# Calculated change in volume per atom and distance to the site's neighbours for point defects in crystals that contain copper

We calculated the change in volume per atom and distance to the site's neighbours for 9 point defects in crystals that contain copper, using PET-OMat-S in UPET 0.3.1, and collected the results in the table that follows.

| crystal | crystal structure | defect | change in volume (%) | mean distance to neighbours (Å) |
|---|---|---|---|---|
| CdCu2 | P6_3/mmc | 25% Ag | -1.47 | 2.944 |
| In5CuSe8 | F-43m | Cd-doped, cell of 28 atoms | -0.17 | 2.811 |
| Cu8Ag3AuSn4 | Cm | Pt-doped, cell of 32 atoms | -0.81 | 2.809 |
| Mg2CuAgSb2 | R3m | Mn-doped, cell of 24 atoms | 0.46 | 2.740 |
| Cu2GeS3 | Imm2 | Bi-doped, cell of 30 atoms | 2.54 | 2.681 |
| Al4CuPt | I422 | Ag-doped, cell of 24 atoms | 1.07 | 2.666 |
| NiCu | P4/mmm | Au-doped, cell of 32 atoms | 1.90 | 2.583 |
| Ti2CuS4 | spinel | Ga-doped, cell of 28 atoms | 1.42 | 2.300 |
| Al2CuO4 | spinel | Sb-doped, cell of 28 atoms | 4.44 | 2.099 |

If you run down the column, CdCu2 with 25% Ag has the largest distance to the site's neighbours at 2.944 Å, and Sb-doped Al2CuO4 has the smallest at 2.099 Å. If you sort by distance to the site's neighbours, the changes in volume per atom tend to drop as you go, so a larger distance to the site's neighbours mostly goes with a smaller change in volume per atom. The tendency does not hold for every pair. Bi-doped Cu2GeS3 has the larger distance to the site's neighbours (2.681 Å against 2.300 Å for Ga-doped Ti2CuS4), yet its change in volume per atom of 2.54 % is larger than that of Ga-doped Ti2CuS4, at 1.42 %.